# Crystals of four elements, with calculated volume per atom and minimum direct gap

The following 13 crystals of four elements were calculated with r2SCAN in VASP, and the table reports their volume per atom and minimum direct gap. The mean atomic mass given in the table is derived from the composition alone.

| crystal | structure | volume per atom (Å³) | minimum direct gap (eV) | mean atomic mass (u) |
|---|---|---|---|---|
| Rb2Y2S3O | Pm | 25.3 | 2.7 | 57.6 |
| Ga5SbAs2P2 | Imm2 | 22.8 | 0.8 | 68.2 |
| Sc2GaInS6 | P-6m2 | 22.0 | 0.5 | 46.7 |
| Be3CdTe2S2 | Cmm2 | 21.1 | 1.6 | 57.3 |
| La4SeS3O4 | Cm | 19.9 | 2.1 | 66.2 |
| BaHfSi3O9 | P-6c2 | 14.2 | 5.5 | 38.9 |
| Ti2SnPb3O9 | Pmm2 | 13.1 | 2.5 | 65.3 |
| LaYTa2O8 | C2 | 13.1 | 4.7 | 59.8 |
| BaSrTi2O6 | Cm | 12.5 | 2.7 | 41.7 |
| LuSc2InN4 | P2/m | 12.3 | 1.1 | 54.5 |
| KLaTi2O6 | Pmm2 | 12.0 | 2.5 | 37.0 |
| Si4GePbN8 | Pm | 11.7 | 2.1 | 36.0 |
| LaYAl2O6 | R32 | 10.5 | 5.1 | 37.8 |

Of all entries, Rb2Y2S3O shows the largest volume per atom (25.3 Å³). At the other end stands LaYAl2O6, with 10.5 Å³. The volumes per atom and mean atomic masses broadly follow each other: where the volume per atom is larger, the mean atomic mass is mostly higher too.

Sc2GaInS6 and Ti2SnPb3O9 run counter to this tendency. Sc2GaInS6 has the larger volume per atom of the two, 22.0 Å³ against 13.1 Å³, but a lower mean atomic mass, 46.7 u against 65.3 u. For the 4 entries that contain sulfur, the volume per atom averages 22.1 Å³. The corresponding mean for the other entries is 13.6 Å³. These results do not indicate whether every crystal listed can be made. Some of them exist only on paper.